Calculations with PBEsol in VASP supply the refractive index at 193 nm and band gap of the 7 crystals of space group C2/m gathered in the following table.

```
crystal     refractive index at 193 nm  band gap (eV)
Ag4TeSe2S3                         1.2          0.000
ScAl2Ag3O6                         1.4          1.676
Sc2AlAg3O6                         1.6          1.973
Ba2TaBiO6                          1.8          2.375
ZrMo2O8                            2.0          2.760
ZrW2O8                             2.0          2.940
Sc2Ge2O7                           2.4          4.315
```

Between Ag4TeSe2S3 and Sc2Ge2O7 lies the full spread in refractive index at 193 nm, from 1.2 to 2.4. Where the band gap is larger, the refractive index at 193 nm is usually higher too. On average, the refractive index at 193 nm is 1.4 for the 3 crystals that contain silver, against 2.0 for the rest.

These calculations leave open whether all of the crystals can be made. Some of them exist only on paper.